# Films with (001) faces and their mean nearest-neighbour distance, work function and surface energy

This table presents the mean nearest-neighbour distance, work function and surface energy of 21 films with (001) faces. The values were computed with r2SCAN using the unnamed code.

| crystal | crystal structure | film | mean nearest-neighbour distance (Å) | work function (eV) | surface energy (J/m²) |
|---|---|---|---|---|---|
| YbTe(001) | rock salt | 12.5 Å | 3.0973 | 2.9 | 0.418 |
| ZrAg(001) | P4/nmm | 13.1 Å | 2.8911 | 4.0 | 2.484 |
| ThPd(001) | Pnma | 8.7 Å | 2.8859 | 3.0 | 1.447 |
| Ag(001) | fcc | 4.1 Å | 2.8597 | 4.4 | 1.030 |
| InAuSn(001) | C2/m | 11.6 Å | 2.8091 | 4.2 | 0.420 |
| AlPd8(001) | I4/mmm | 7.7 Å | 2.6317 | 4.9 | 1.748 |
| SrSi2(001) | P4_332 | 6.5 Å | 2.6248 | 3.4 | 0.920 |
| W(001) | bcc | 6.4 Å | 2.6050 | 4.0 | 4.289 |
| AlAs(001) | rock salt | 13.1 Å | 2.5792 | 4.8 | 0.482 |
| Al2Ru(001) | Fddd | 11.0 Å | 2.5587 | 4.5 | 2.074 |
| BaPt4Si4(001) | I4/m | 4.6 Å | 2.4946 | 4.9 | 1.070 |
| Ca2InN(001) | Cmcm | 10.0 Å | 2.4906 | 3.3 | 0.687 |
| PdSe2(001) | Pa-3 | 9.5 Å | 2.4499 | 5.0 | 0.267 |
| Ni(001) | fcc | 5.3 Å | 2.4212 | 5.0 | 2.596 |
| RuSi(001) | P2_13 | 9.3 Å | 2.4013 | 4.6 | 2.296 |
| NiSbS(001) | P2_13 | 8.8 Å | 2.3620 | 4.7 | 0.498 |
| NiGe(001) | Pnma | 5.7 Å | 2.3234 | 4.5 | 1.503 |
| HfTa2C3(001) | Immm | 19.2 Å | 2.2194 | 4.2 | 3.874 |
| ZrN(001) | rock salt | 4.6 Å | 2.2177 | 2.6 | 1.584 |
| Zr3HfO8(001) | Immm | 3.5 Å | 2.0503 | 5.8 | 2.100 |
| LaNiBN(001) | P4/nmm | 22.1 Å | 1.9030 | 2.1 | 0.946 |

The surface energy and the mean nearest-neighbour distance show no evident connection across these crystals.